Calculations with HSE06 in the unnamed plane-wave code give the formation energy, density and volume per atom shown here. The set holds 10 crystals of space group P-62m.

| crystal | formation energy (eV/atom) | density (g/cm³) | volume per atom (Å³) |
|---|---|---|---|
| Cu2Si | 0.01 | 6.92 | 12.403 |
| Pd2Si | -0.87 | 9.54 | 13.982 |
| NbMoSi | -0.65 | 7.92 | 15.159 |
| TiNbSi | -0.78 | 5.97 | 15.659 |
| Ti3Nb3SiGe2 | -0.72 | 6.85 | 16.039 |
| Zr3Al3Cu2Pt | -0.72 | 7.37 | 16.953 |
| ZrTiSi | -0.89 | 5.31 | 17.413 |
| Zr3Ti3SiGe2 | -0.89 | 6.13 | 17.781 |
| Cd6SeS5 | -0.60 | 6.01 | 21.038 |
| Ca6SeS5 | -2.22 | 2.77 | 23.955 |

The highest density belongs to Pd2Si (9.54 g/cm³). The lowest density belongs to Ca6SeS5 (2.77 g/cm³). There is a tendency here. Crystals with a larger volume per atom mostly show a lower density. NbMoSi goes against this. Its volume per atom is larger than that of Cu2Si, 15.159 Å³ against 12.403 Å³. Yet its density is higher: 7.92 g/cm³ against 6.92 g/cm³. Density depends on two things: mean atomic mass and volume per atom. For NbMoSi, the volume per atom is larger than for Cu2Si. Its atoms, however, are heavier on average, 72 u against 52 u. That makes NbMoSi the denser crystal. Split the table in two. The 7 crystals that contain silicon average 6.95 g/cm³ in density, the others 5.38 g/cm³.